Results for crystals of two elements: mean nearest-neighbour distances

In the table below are the mean nearest-neighbour distances of 8 crystals of two elements. These values were not taken from elsewhere but calculated by us with PET-OMat-S in UPET. Unlike the other columns, the mean atomic mass was not calculated but taken from the formula of each crystal.

| crystal | structure | mean atomic mass (u) | mean nearest-neighbour distance (Å) |
|---|---|---|---|
| LaPd | Cmcm | 122.66 | 3.066 |
| FeNi | CsCl type | 57.27 | 2.459 |
| BeS2 | Cccm | 24.38 | 2.097 |
| Cd3Bi2 | Pn-3m | 151.04 | 3.057 |
| NiS | Cmc2_1 | 45.38 | 2.177 |
| IrMo3 | P-6m2 | 120.02 | 2.751 |
| Hf2Au | I4/mmm | 184.65 | 2.977 |
| Ni2Bi3 | P-3m1 | 148.87 | 2.751 |

There is a general tendency for the mean nearest-neighbour distance to be larger where the mean atomic mass is higher, even if not every crystal follows it. Against this trend, Hf2Au combines a higher mean atomic mass than LaPd (184.65 u versus 122.66 u) with a mean nearest-neighbour distance that is smaller (2.977 Å versus 3.066 Å). Of all the entries, LaPd shows the largest mean nearest-neighbour distance, namely 3.066 Å, and BeS2 the smallest, namely 2.097 Å.